# Computed effective hole mass and minimum direct gap of crystals of space group Cm

Let's look at 8 crystals of space group Cm. We use GPAW with PBE to calculate their effective hole mass and minimum direct gap, and the table sums them up.

```
crystal,hole mass (mₑ),minimum direct gap (eV)
Cd4TeSe2S,0.16,0.4
TaNbSe5,1.14,0.7
Mg2Cd3HgTe6,0.21,0.8
Zn4Te2SeS,0.21,0.9
Sc2AlIn3N6,0.48,1.3
ZrTi5N4O6,0.89,1.7
TaVO5,2.22,1.8
InB2N3,1.18,2.5
```

InB2N3 has the largest minimum direct gap in the table, 2.5 eV, and Cd4TeSe2S has the smallest, 0.4 eV. The table shows a clear tendency. Crystals whose minimum direct gap is larger mostly have an effective hole mass that is larger too. Take Zn4Te2SeS and TaNbSe5. The minimum direct gap of Zn4Te2SeS is larger, 0.9 eV against 0.7 eV, but its effective hole mass, 0.21 mₑ, is smaller than that of TaNbSe5, 1.14 mₑ. Averaging the minimum direct gap over the 3 crystals that contain selenium gives 0.7 eV. Over the remaining crystals it gives 1.6 eV.